For 6 crystals that contain calcium, the table gives the degree of spin polarisation near the Fermi level and density of states near the Fermi level calculated with LDA in SIESTA. Mean atomic masses in the table follow from the formulas and are not results of the calculations.

```
crystal    structure  degree of spin polarisation (%)  DOS within 0.2 eV of the Fermi level (states/eV per atom)  mean atomic mass (u)
CaCoO2        P4/mmm                               73                                                       0.75                  32.8
CaCrO2        P4/mmm                               54                                                       0.68                  31.0
CaMn2AsP        P3m1                               17                                                       0.65                  51.2
Ca2VSbO6        I4/m                               80                                                       0.57                  34.9
CaFeO2        P4/mmm                               55                                                       0.43                  32.0
Ca2NbFeO6     P4/mmm                               59                                                       0.28                  32.5
```

The highest degree of spin polarisation near the Fermi level in the table belongs to Ca2VSbO6 (80 %), the lowest to CaMn2AsP (17 %). In these data, degree of spin polarisation near the Fermi level and mean atomic mass do not appear to be related in any clear way.